**Calculated values: volume per atom and formation energy of crystals that contain rubidium**

Here are volume per atom and formation energy of 10 crystals that contain rubidium. Every number comes from a MACE-MPA-0 calculation in MACE.

| crystal | structure | volume per atom (Å³) | formation energy (eV/atom) |
|---|---|---|---|
| RbLiTa2O6 | R32 | 12.789 | -2.715 |
| RbPH2O4 | P2_1/m | 14.213 | -2.002 |
| CsRbP2H4O8 | Pm | 14.825 | -2.006 |
| RbNbO3 | P4mm | 18.000 | -2.546 |
| Rb2KScH6 | Fm-3m | 19.460 | -0.319 |
| RbLi2Sb | Heusler | 25.042 | -0.409 |
| CsRb5Br2O2 | I4/mmm | 35.234 | -1.368 |
| RbYTe2 | P6_3/mmc | 38.184 | -1.432 |
| RbSb2 | C2/m | 41.979 | -0.291 |
| RbKSnI6 | Pc | 45.580 | -1.032 |

Of all entries, RbKSnI6 has the largest volume per atom, at 45.580 Å³. RbLiTa2O6 has the smallest, at 12.789 Å³. Crystals with a larger volume per atom tend to have a higher formation energy as well, though not without exceptions.

RbYTe2 and Rb2KScH6 do not fit the tendency. The volume per atom of RbYTe2 is larger (38.184 Å³ against 19.460 Å³), while its formation energy is lower (-1.432 eV/atom against -0.319 eV/atom). The 5 crystals that contain oxygen have a mean volume per atom of 19.012 Å³, the rest a mean of 34.049 Å³.

Not all of these crystals are necessarily makeable. The calculations don't address that, and some exist only on paper.